The table below holds calculated values of density and shortest interatomic distance for 9 crystals of two elements. All of them come from PBEsol runs in the unnamed code.

| crystal | density (g/cm³) | shortest distance (Å) |
|---|---|---|
| KBr (rock salt) | 2.8 | 3.275 |
| BiAu2 (cubic Laves) | 16.0 | 2.809 |
| TaRu (P4/mmm) | 15.1 | 2.728 |
| ZrC (rock salt) | 6.7 | 2.334 |
| ZnS (P4_2/mnm) | 4.0 | 2.294 |
| SnO (P4/nmm) | 6.9 | 2.211 |
| BeS (P6_422) | 2.6 | 2.144 |
| Mo2C (Pbcn) | 9.2 | 2.084 |
| AgF2 (P2_1/c) | 5.4 | 2.074 |

Sorting by the shortest interatomic distance leaves the density without any clear pattern. BeS shows the lowest density, 2.6 g/cm³, and BiAu2 the highest, 16.0 g/cm³.